**Point defects in crystals that contain sulfur: maximum atomic spin moment and maximum gap near the Fermi level**

Below are the maximum atomic spin moment and maximum gap near the Fermi level of 9 point defects in crystals that contain sulfur, each calculated with LAK using VASP. The crystal structures were relaxed beforehand with PBEsol.

| crystal | crystal structure | defect | max. spin moment of an atom (μB) | max. gap near the Fermi level (eV) |
|---|---|---|---|---|
| Cd2SeS | P-4m2 | 25% Mn | 4.36 | 1.4 |
| MnS | R-3m | O-doped, cell of 28 atoms | 4.32 | 1.8 |
| CrAgS2 | R3m | Ag vacancy, −2% biaxial strain in the (0001) plane, cell of 27 atoms | 2.97 | 1.4 |
| Au3PS3 | R3c | P vacancy, cell of 27 atoms | 0.38 | 1.0 |
| MgS | P6_3mc | Mg vacancy (site 2 of 4), cell of 47 atoms | 0.32 | 3.9 |
| Ge2SeS | – | 25% Al, sheet | 0.24 | 0.4 |
| Sb2S2IBr | – | 25% Se, sheet | 0.21 | 1.9 |
| MoS2 | – | 12.5% Sb, sheet | 0.15 | 1.2 |
| Bi2SO2 | I4/mmm | N-doped, cell of 25 atoms | 0.15 | 1.6 |

Of all entries, the Mg vacancy in MgS shows the largest maximum gap near the Fermi level, 3.9 eV. At the other end is Ge2SeS with 25% Al, with 0.4 eV. I find no clear link between the maximum atomic spin moment and the maximum gap near the Fermi level for these crystals.